### Defect formation energy, outward shift of the neighbours and maximum shift of a host atom of point defects in crystals that contain vanadium from calculation

The table below collects the calculated defect formation energy, outward shift of the neighbours and maximum shift of a host atom of 20 point defects in crystals that contain vanadium, obtained with PET-MAD-S 1.6 in UPET 0.3.1.

| crystal | crystal structure | defect | defect formation energy (eV) | mean outward shift of neighbours (Å) | max. shift of a host atom (Å) |
|---|---|---|---|---|---|
| V2RuMo | Heusler | Mo-on-Ru antisite, cell of 32 atoms | 0.4 | -0.019 | 0.019 |
| ZrVSi | P4/nmm | V vacancy, cell of 23 atoms | 2.7 | -0.016 | 0.022 |
| NbVC | P3m1 | V-on-Nb antisite, cell of 27 atoms | 0.1 | -0.019 | 0.027 |
| VWSi2Ge2 | Amm2 | V-on-W antisite, cell of 36 atoms | -0.3 | -0.029 | 0.038 |
| V2AlC | P6_3/mmc | Al-on-V antisite, cell of 32 atoms | 1.6 | 0.034 | 0.044 |
| VW2N3 | Amm2 | N vacancy (next to 6 W), cell of 29 atoms | 0.7 | -0.005 | 0.047 |
| V3Si | Pm-3n | Si-on-V antisite, cell of 32 atoms | -0.3 | 0.012 | 0.061 |
| TiVC2 | R-3m | V vacancy, cell of 27 atoms | 6.2 | 0.019 | 0.066 |
| NbVC2 | R-3m | V vacancy, cell of 27 atoms | 4.5 | 0.028 | 0.069 |
| ZrVP | Pnma | V-on-P antisite, cell of 24 atoms | 4.6 | 0.026 | 0.070 |
| V5Mo | P-3m1 | Mo vacancy, cell of 35 atoms | 3.0 | -0.065 | 0.080 |
| Ta2VC3 | P-3m1 | V-on-Ta antisite, cell of 24 atoms | 0.4 | -0.037 | 0.085 |
| VAlC2 | P3m1 | C vacancy (next to 1 Al and 3 V), cell of 31 atoms | 0.1 | 0.022 | 0.089 |
| TiVSi2 | Pmmm | Ti-on-V antisite, cell of 32 atoms | -0.5 | 0.052 | 0.090 |
| TaNbVC3 | P3m1 | Nb vacancy, cell of 23 atoms | 4.5 | -0.009 | 0.106 |
| V15Ru | Pm-3m | V vacancy (site 1 of 4), cell of 31 atoms | 3.3 | -0.117 | 0.117 |
| V3Ge | Pm-3n | Ge-on-V antisite, cell of 32 atoms | 2.3 | 0.028 | 0.118 |
| ScVB4 | Pmmm | B vacancy (site 2 of 2), cell of 23 atoms | 2.4 | 0.138 | 0.200 |
| HfTiVN3 | P3m1 | Hf vacancy, cell of 23 atoms | 2.4 | 0.048 | 0.200 |
| ZrVC2 | P4/mmm | C vacancy (next to 4 V and 2 Zr), +1.5% biaxial strain in the (001) plane, cell of 31 atoms | -0.2 | 0.159 | 0.252 |

At the top of the range in defect formation energy stands the V vacancy in TiVC2 with 6.2 eV, while the Ti-on-V antisite in TiVSi2, with -0.5 eV, sits at the bottom. Judging from this table, the defect formation energy says little about the maximum shift of a host atom. Among the 4 crystals that contain silicon, the mean defect formation energy is 0.4 eV, compared with 2.3 eV for the remaining ones.